### Results for point defects in crystals that contain tantalum: change in volume per atom, distance to the site's neighbours and density of states near the Fermi level

For 12 point defects in crystals that contain tantalum, the change in volume per atom, distance to the site's neighbours and density of states near the Fermi level were calculated in Quantum ESPRESSO at the PBEsol level and are listed in the table.

```json
[
  {"crystal": "TaNbCN", "crystal structure": "P-6", "defect": "16.7% P", "change in volume (%)": 3.6, "mean distance to neighbours (Å)": 2.37, "DOS within 0.4 eV of the Fermi level (states/eV per atom)": 0.326},
  {"crystal": "TaSi4C5", "crystal structure": "P3m1", "defect": "As-doped, cell of 40 atoms", "change in volume (%)": 2.8, "mean distance to neighbours (Å)": 2.31, "DOS within 0.4 eV of the Fermi level (states/eV per atom)": 0.164},
  {"crystal": "Ta4CN", "crystal structure": "P-3m1", "defect": "S-doped, cell of 24 atoms", "change in volume (%)": 2.7, "mean distance to neighbours (Å)": 2.30, "DOS within 0.4 eV of the Fermi level (states/eV per atom)": 0.408},
  {"crystal": "Ta2NbN3", "crystal structure": "P-6", "defect": "16.7% Ti", "change in volume (%)": -0.6, "mean distance to neighbours (Å)": 2.14, "DOS within 0.4 eV of the Fermi level (states/eV per atom)": 0.097},
  {"crystal": "Ta3Mo3N4", "crystal structure": "P4mm", "defect": "25% P", "change in volume (%)": 10.9, "mean distance to neighbours (Å)": 2.60, "DOS within 0.4 eV of the Fermi level (states/eV per atom)": 0.437},
  {"crystal": "KLaTa2O6", "crystal structure": "P4/mmm", "defect": "P-doped, cell of 30 atoms", "change in volume (%)": 4.2, "mean distance to neighbours (Å)": 2.24, "DOS within 0.4 eV of the Fermi level (states/eV per atom)": 0.294},
  {"crystal": "Ta2VN3", "crystal structure": "P-6", "defect": "25% Hf", "change in volume (%)": 1.7, "mean distance to neighbours (Å)": 2.17, "DOS within 0.4 eV of the Fermi level (states/eV per atom)": 0.188},
  {"crystal": "HfTaB2", "crystal structure": "P4/mmm", "defect": "Cl-doped, cell of 32 atoms", "change in volume (%)": 1.6, "mean distance to neighbours (Å)": 2.45, "DOS within 0.4 eV of the Fermi level (states/eV per atom)": 0.279},
  {"crystal": "TaNb3N4", "crystal structure": "P-6m2", "defect": "C-doped, cell of 32 atoms", "change in volume (%)": 0.2, "mean distance to neighbours (Å)": 2.19, "DOS within 0.4 eV of the Fermi level (states/eV per atom)": 0.234},
  {"crystal": "TiTa2C3", "crystal structure": "P-3m1", "defect": "S-doped, cell of 24 atoms", "change in volume (%)": 3.8, "mean distance to neighbours (Å)": 2.42, "DOS within 0.4 eV of the Fermi level (states/eV per atom)": 0.329},
  {"crystal": "TaWMo2N4", "crystal structure": "P3m1", "defect": "25% B", "change in volume (%)": 3.0, "mean distance to neighbours (Å)": 2.22, "DOS within 0.4 eV of the Fermi level (states/eV per atom)": 0.280},
  {"crystal": "Ta3Au", "crystal structure": "Pm-3n", "defect": "12.5% Zn", "change in volume (%)": -0.3, "mean distance to neighbours (Å)": 2.83, "DOS within 0.4 eV of the Fermi level (states/eV per atom)": 1.028}
]
```

Ta3Au with 12.5% Zn has the highest density of states near the Fermi level, at 1.028 states/eV per atom. Ta2NbN3 with 16.7% Ti has the lowest, at 0.097 states/eV per atom. Sorting by distance to the site's neighbours roughly sorts by density of states near the Fermi level too: a larger distance to the site's neighbours mostly goes with a higher density of states near the Fermi level. Cl-doped HfTaB2 and S-doped Ta4CN break the pattern. Cl-doped HfTaB2 has the larger distance to the site's neighbours, 2.45 Å to 2.30 Å, but its density of states near the Fermi level is lower, 0.279 states/eV per atom to 0.408 states/eV per atom. As-doped TaSi4C5 and TaWMo2N4 with 25% B also go against the trend: As-doped TaSi4C5 has the larger distance to the site's neighbours (2.31 Å against 2.22 Å), yet its density of states near the Fermi level is lower than that of TaWMo2N4 with 25% B (0.164 states/eV per atom against 0.280 states/eV per atom).